### Calculated density of states near the Fermi level, formation energy, mean nearest-neighbour distance and density of crystals that contain germanium

We calculated the density of states near the Fermi level, formation energy, mean nearest-neighbour distance and density of 10 crystals that contain germanium with revPBE in SIESTA and list the results below.

\begin{tabular}{lrrrrr}
\hline
crystal & structure & DOS within 0.2 eV of the Fermi level (states/eV per atom) & formation energy (eV/atom) & mean nearest-neighbour distance (Å) & density (g/cm³) \\
\hline
ZrHf3Si2Ge2 & Pm & 0.295 & -0.7141 & 2.64 & 9.4 \\
TiVGe4 & F222 & 0.483 & -0.2238 & 2.64 & 6.7 \\
TiGe & P4/nmm & 0.651 & -0.3882 & 2.60 & 5.8 \\
ZrV3Si2Ge2 & Pm & 0.921 & -0.2971 & 2.52 & 6.0 \\
PdPt3Si3Ge & Pm & 0.263 & -0.5633 & 2.47 & 11.0 \\
Pt4Si3Ge & Pm & 0.250 & -0.5770 & 2.47 & 12.1 \\
Pt2Ir2Si3Ge & Pm & 0.149 & -0.5912 & 2.44 & 12.5 \\
NiPdSiGe & Pmn2\_1 & 0.334 & -0.3467 & 2.41 & 7.5 \\
CoNiSiGe & Pmn2\_1 & 0.412 & -0.3204 & 2.33 & 7.0 \\
Si3Ge3C2 & R3m & 0.156 & 0.4928 & 2.15 & 4.0 \\
\hline
\end{tabular}

Ordered by formation energy, the crystals fall roughly into the reverse order of density. TiVGe4 is an exception: its formation energy is higher than that of TiGe (−0.2238 eV/atom against −0.3882 eV/atom), yet its density is higher (6.7 g/cm³ against 5.8 g/cm³). The lowest density, 4.0 g/cm³, belongs to Si3Ge3C2, and the highest, 12.5 g/cm³, to Pt2Ir2Si3Ge. Splitting the table into the 3 crystals that contain platinum and the rest gives a mean density of 11.9 g/cm³ for the first group and 6.6 g/cm³ for the second.